# Young's modulus, bulk modulus and density of crystals of space group Pm

This table covers 16 crystals of space group Pm. Its columns give the Young's modulus, bulk modulus and density. The numbers come from SevenNet-0+D3(BJ) calculations run in SevenNet.

```
crystal        Young's modulus (GPa)  bulk modulus (GPa)  density (g/cm³)
Al4GaInN6                      236.8               191.9             4.56
MgZnSn2O6                      117.1               156.2             5.87
Al3GaB2P6                       95.1               100.1             2.92
AlGaBP3                         94.0                97.8             3.28
Ga2BP3                          89.2                91.5             4.02
Al4SnPbO8                       85.2                62.0             4.68
Al8As3P5                        84.5                88.7             2.92
Ga8As3P5                        78.4                74.7             4.61
In8As3P5                        62.5                59.0             5.11
Mo4TeSe7                        45.9                57.7             7.10
Ga3InSe2S2                      34.9                29.2             4.61
Sb8Se3S9                        34.6                30.2             5.26
ScBi2SbTe4Se2                   31.5                37.2             6.94
MgHg3O4                         29.9                94.8             8.79
GeSn3Se7S                       26.4                24.6             5.74
Ga2BiSbTe6                      25.4                27.5             6.58
```

Now compare the bulk modulus with the Young's modulus. Crystals with a higher bulk modulus mostly have a higher Young's modulus as well. This is a tendency, not a strict rule. Not every crystal follows this trend. Compare MgHg3O4 with In8As3P5. MgHg3O4 has the higher bulk modulus of the two, 94.8 GPa against 59.0 GPa. Yet its Young's modulus is lower, 29.9 GPa against 62.5 GPa. Follow the Young's modulus along Al8As3P5 84.5 GPa, Ga8As3P5 78.4 GPa, In8As3P5 62.5 GPa. It decreases each time the changing element moves one row down its group. Which crystal has the highest Young's modulus? The answer is Al4GaInN6, with 236.8 GPa. The lowest Young's modulus is found for Ga2BiSbTe6, with 25.4 GPa. Some crystals contain aluminium. There are 5 of them. On average, their Young's modulus is 119.1 GPa. For the others, the average is 52.3 GPa.